# Calculated densities of states near the Fermi level for crystals of space group P6_3/mmc

Using Elk with PBEsol, densities of states near the Fermi level were calculated for 7 crystals of space group P6_3/mmc. The table gives the results. Relaxation of the structures was done separately, with r2SCAN, before the runs listed here. Mean atomic masses come from the formulas, not from the calculations.

| crystal | mean atomic mass (u) | DOS within 0.2 eV of the Fermi level (states/eV per atom) |
|---|---|---|
| HgSe | 139.78 | 0.43 |
| Zr2S | 71.50 | 0.45 |
| Ti2S | 42.60 | 0.73 |
| LiO | 11.47 | 1.16 |
| Hf2S | 129.68 | 0.46 |
| Cr2GeC | 47.16 | 0.96 |
| KSnP | 62.93 | 0.55 |

Crystals with a higher mean atomic mass mostly have a lower density of states near the Fermi level, though not in every case. Not every pair fits. Hf2S has 129.68 u for the mean atomic mass and Zr2S has 71.50 u, but the density of states near the Fermi level of Hf2S (0.46 states/eV per atom) is higher than that of Zr2S (0.45 states/eV per atom). Series with one element replaced by the next heavier one in its group: Ti2S 0.73 states/eV per atom, Zr2S 0.45 states/eV per atom, Hf2S 0.46 states/eV per atom. The density of states near the Fermi level rises at some steps and falls at others.